Calculated minimum direct gaps for crystals that contain scandium

Listed here are 13 crystals that contain scandium with their minimum direct gaps. These are calculated values, obtained with LDA in CP2K, not measurements. All structures were first relaxed with PBEsol. Only then were the listed properties calculated, with a different method. Unlike the other columns, the mean atomic mass was not calculated but simply taken from the formula.

```
crystal       structure  minimum direct gap (eV)  mean atomic mass (u)
Sc3AlN4          I4/mmm                      0.2                    27
Y2Sc2InN5          Immm                      0.5                    45
Sc2Ni2SnTe          R3m                      0.8                    76
Y2Sc2GaN5           R3m                      1.0                    41
Sc6InN7            R-3m                      1.0                    34
Sc2InN3            C2/m                      1.2                    41
Sc2AlN3            Immm                      1.5                    26
Sc2InN3            Immm                      1.5                    41
Sc2GaN3            Immm                      1.6                    34
YSc3Al3In2N9       P31m                      1.9                    37
ScBiO3              R32                      2.2                    60
Sc2SnO5            Cmcm                      3.5                    36
LaScAl2O6          Imm2                      3.7                    33
```

In this table the mean atomic mass and the minimum direct gap show no clear relation to each other. A mean minimum direct gap of 3.1 eV is found for the 3 crystals that contain oxygen, against 1.1 eV for all other crystals in the table. Consider Sc2AlN3 1.5 eV, Sc2GaN3 1.6 eV, Sc2InN3 (Immm) 1.5 eV. One element moves down its group while the rest stay the same, yet the minimum direct gap goes up at some steps and down at others. Of the crystals listed, LaScAl2O6 has the largest minimum direct gap, at 3.7 eV, and Sc3AlN4 has the smallest minimum direct gap, at 0.2 eV.